## Calculated values of band gaps across crystals of space group R3 that contain germanium

We compute the band gaps of 12 crystals of space group R3 that contain germanium with LDA, using VASP 6.6.1, and collect the results in the table below. We relax all crystal structures with PBEsol before these calculations. We derive the mean atomic mass from each formula, independently of the calculations. These results say nothing about whether all the crystals can be made, and several of them are so far only hypothetical.

| crystal | band gap (eV) | mean atomic mass (u) |
|---|---|---|
| Cu2GeSnO6 | 0.0 | 41.44 |
| Co3RuSi3Ge | 0.0 | 54.34 |
| GeSn6C5 | 0.2 | 70.41 |
| Mg2GeSnO6 | 2.6 | 33.59 |
| GaCo4Ge3 | 0.0 | 65.42 |
| MgCdGeSnO6 | 1.6 | 42.40 |
| Si7Ge | 0.0 | 33.65 |
| Ge3Sn3N8 | 0.7 | 49.01 |
| Mg2SiGeO6 | 4.7 | 24.53 |
| Si3Ge3N8 | 2.9 | 29.59 |
| GePb6C5 | 0.0 | 114.66 |
| Si6GeC5 | 1.4 | 25.10 |

A higher mean atomic mass mostly goes with a smaller band gap in this set. Compared with Cu2GeSnO6, GeSn6C5 has a higher mean atomic mass (70.41 u against 41.44 u), yet a larger band gap (0.2 eV against 0.0 eV), contrary to the trend. With almost equal mean atomic mass, 33.59 u for Mg2GeSnO6 and 33.65 u for Si7Ge, the two crystals still differ clearly in band gap: 2.6 eV against 0.0 eV.